For 10 crystals that contain cadmium, the band gaps were calculated with PBE+D3 using GPAW and are given below. These calculations start from structures relaxed with PBE+D3(BJ). The mean atomic mass is not a calculated result but follows from the chemical formula.

| crystal | structure | mean atomic mass (u) | band gap (eV) |
|---|---|---|---|
| CdCl2 | CdI2 type | 61.10 | 3.5 |
| CdCl2 | P-4m2 | 61.10 | 3.0 |
| CdPbO2 | Pmma | 87.90 | 0.0 |
| CdSnS2 | R3m | 73.81 | 0.6 |
| Cd2PCl | P3m1 | 72.81 | 0.0 |
| CdSn3O4 | P4mm | 66.57 | 0.4 |
| CdHg3Br8 | P-42m | 112.78 | 1.6 |
| Al2CdSnO6 | P-3m1 | 38.11 | 0.0 |
| CdSnS3 | R3m | 65.46 | 0.0 |
| CdCl2 | fluorite | 61.10 | 1.5 |

Averaged over the 4 crystals that contain chlorine, the band gap is 2.0 eV. The remaining crystals average 0.4 eV. The band gap and the mean atomic mass show no clear relation in this table.

PBE+D3 tends to underestimate band gaps relative to experiment.